Crystals of space group P4/nmm: mean nearest-neighbour distance, elastic constant C44 and Poisson's ratio

UPET calculations at the PET-OMAD-S level provide the mean nearest-neighbour distance, elastic constant C44 and Poisson's ratio listed here for 11 crystals of space group P4/nmm.

```
crystal  mean nearest-neighbour distance (Å)  C44 (GPa)  Poisson's ratio
CsCdSb                                 3.211         10            0.237
CsKS                                   3.198          6            0.320
NaMgBi                                 3.053         11            0.261
BaMgSi                                 3.004         17            0.214
NaMgSb                                 2.976         12            0.262
HfAu                                   2.827         88            0.303
NaMgAs                                 2.777         14            0.258
HfSnSe                                 2.777         38            0.291
HfGeSe                                 2.714         71            0.250
TiAu                                   2.702        101            0.300
V2Pd                                   2.555         56            0.376
```

In most cases, the crystals whose mean nearest-neighbour distance is larger have a lower elastic constant C44. HfAu and V2Pd go against this tendency. The mean nearest-neighbour distance of HfAu is larger (2.827 Å against 2.555 Å), but its elastic constant C44 is higher (88 GPa against 56 GPa). Elastic constant C44 averages 14 GPa among the 4 crystals that contain magnesium and 53 GPa among the others.